# Surface energy and density of states near the Fermi level for films that contain zinc

The following surface energy and density of states near the Fermi level of 14 films that contain zinc come from calculations I ran in Quantum ESPRESSO 7.5 with PBEsol.

<table>
<tr><th>crystal</th><th>crystal structure</th><th>film</th><th>surface energy (J/m²)</th><th>DOS within 0.2 eV of the Fermi level (states/eV per atom)</th></tr>
<tr><td>ZnRu2Ge(110)</td><td>P4/mmm</td><td>8.4 Å</td><td>1.9</td><td>1.224</td></tr>
<tr><td>Zr2ZnAl2Ni(010)</td><td>C2/m</td><td>3.8 Å</td><td>1.8</td><td>0.975</td></tr>
<tr><td>MnZn(110)</td><td>CsCl type</td><td>8.3 Å</td><td>1.9</td><td>0.906</td></tr>
<tr><td>LaZnPd2(10-10)</td><td>P6_3/mmc</td><td>7.6 Å</td><td>1.6</td><td>0.568</td></tr>
<tr><td>ZnCuSe2(11-20)</td><td>R3m</td><td>7.8 Å</td><td>0.5</td><td>0.548</td></tr>
<tr><td>Mg2ZnNiSn2(11-20)</td><td>R3m</td><td>6.5 Å</td><td>1.0</td><td>0.497</td></tr>
<tr><td>ZnAl2(001)</td><td>Immm</td><td>16.9 Å</td><td>1.1</td><td>0.369</td></tr>
<tr><td>ZnCu6(11-20)</td><td>R-3m</td><td>5.1 Å</td><td>1.8</td><td>0.365</td></tr>
<tr><td>MgZn2(10-10)</td><td>P6_3/mmc</td><td>13.4 Å</td><td>0.9</td><td>0.325</td></tr>
<tr><td>ZnCu(11-20)</td><td>R-3m</td><td>5.3 Å</td><td>1.5</td><td>0.322</td></tr>
<tr><td>CaZn2Ge2(100)</td><td>P4/nmm</td><td>8.5 Å</td><td>0.8</td><td>0.311</td></tr>
<tr><td>ZnBeHg2(001)</td><td>P2_1</td><td>18.8 Å</td><td>0.3</td><td>0.311</td></tr>
<tr><td>ZnAu(10-10)</td><td>NiAs type</td><td>10.2 Å</td><td>0.7</td><td>0.173</td></tr>
<tr><td>MnZnO2(11-20)</td><td>P-6m2</td><td>7.1 Å</td><td>0.9</td><td>0.144</td></tr>
</table>

At the top end of density of states near the Fermi level is ZnRu2Ge(110) with 1.224 states/eV per atom. At the bottom end is MnZnO2(11-20) with 0.144 states/eV per atom. Crystals with a higher density of states near the Fermi level mostly have a higher surface energy as well. ZnCuSe2(11-20) and ZnCu(11-20) go against this: ZnCuSe2(11-20) has the higher density of states near the Fermi level of the two (0.548 states/eV per atom against 0.322 states/eV per atom), yet its surface energy is lower (0.5 J/m² against 1.5 J/m²). Although the density of states near the Fermi level of ZnAl2(001) (0.369 states/eV per atom) is close to that of ZnCu6(11-20) (0.365 states/eV per atom), their values of surface energy, 1.1 J/m² and 1.8 J/m², are well separated.